**Aluminium vacancies in crystals that contain nitrogen: calculated gap between filled and empty levels, outward shift of the neighbours and maximum atomic spin moment**

This section collects the gap between filled and empty levels, outward shift of the neighbours and maximum atomic spin moment of 8 aluminium vacancies in crystals that contain nitrogen. Every value was obtained from PBE calculations carried out in the unnamed code.

```
crystal,crystal structure,defect,gap between filled and empty levels (eV),mean outward shift of neighbours (Å),max. spin moment of an atom (μB)
YSc2Al3N6,Cm,"Al vacancy (6-fold site), cell of 23 atoms",0.227,0.2,0.2
AlN,zinc blende,"Al vacancy, cell of 53 atoms",0.040,0.2,0.4
AlGaIn2N4,Pm,"Al vacancy, cell of 31 atoms",0.182,0.3,0.5
AlGa2N3,P6_3mc,"Al vacancy, cell of 47 atoms",0.057,0.2,0.5
ZnAl6SiN8,Pm,"Al vacancy (site 1 of 4), cell of 31 atoms",0.122,0.2,0.5
TaAlN2O,Cc,"Al vacancy, cell of 39 atoms",0.000,0.2,0.6
TaNbAl2N4O2,P1,"Al vacancy (site 1 of 2), cell of 29 atoms",0.000,0.2,0.6
AlGaInN3,Cm,"Al vacancy (site 1 of 2), cell of 23 atoms",0.000,0.3,0.6
```

Sorting the crystals by maximum atomic spin moment reveals a general tendency for the gap between filled and empty levels to be smaller where the maximum atomic spin moment is larger. The trend does not hold for every pair. For the Al vacancy in AlGaIn2N4 the maximum atomic spin moment is 0.5 μB, larger than the 0.4 μB of the Al vacancy in AlN, but the gap between filled and empty levels of the Al vacancy in AlGaIn2N4 is 0.182 eV, which is larger than the 0.040 eV found for the Al vacancy in AlN.